Films that contain chlorine: electron affinity, ionisation energy and minimum direct gap

The table below gathers 9 films that contain chlorine and gives their electron affinity, ionisation energy and minimum direct gap, all calculated with PBE in VASP. The structures themselves were not optimized in this step but had already been relaxed with PBEsol.

```
crystal        crystal structure                               film  electron affinity (eV)  ionisation energy (eV)  minimum direct gap (eV)
BaSrCl4(101)              P4/mmm                              4.1 Å                    2.04                     7.0                    4.959
Si2Ge2Cl(010)                  –  13 Å, H-capped, Cl at the surface                    5.24                     5.6                    0.523
AgCl(10-10)             wurtzite                              3.6 Å                    3.67                     5.5                    1.854
CsCl(110)              rock salt                              9.7 Å                    1.20                     5.5                    4.317
CuCl(110)            zinc blende                              9.4 Å                    4.07                     5.2                    1.158
Na2HCl(11-20)               R-3m                              3.7 Å                    1.40                     4.9                    3.548
Sb2PClO(100)              P4/nmm                              7.8 Å                    4.18                     4.7                    0.659
Li4PCl(11-20)               R-3m                              6.3 Å                    2.75                     4.0                    1.268
BaSrBiCl(110)             P4/mmm                             13.2 Å                    2.95                     3.2                    0.277
```

BaSrBiCl(110) has the smallest minimum direct gap in the table (0.277 eV), and BaSrCl4(101) the largest (4.959 eV). Broadly speaking, a larger electron affinity goes hand in hand with a smaller minimum direct gap in this table. CuCl(110) and BaSrBiCl(110) go against the tendency: CuCl(110) has the larger electron affinity of the two (4.07 eV against 2.95 eV), while its minimum direct gap is larger (1.158 eV against 0.277 eV).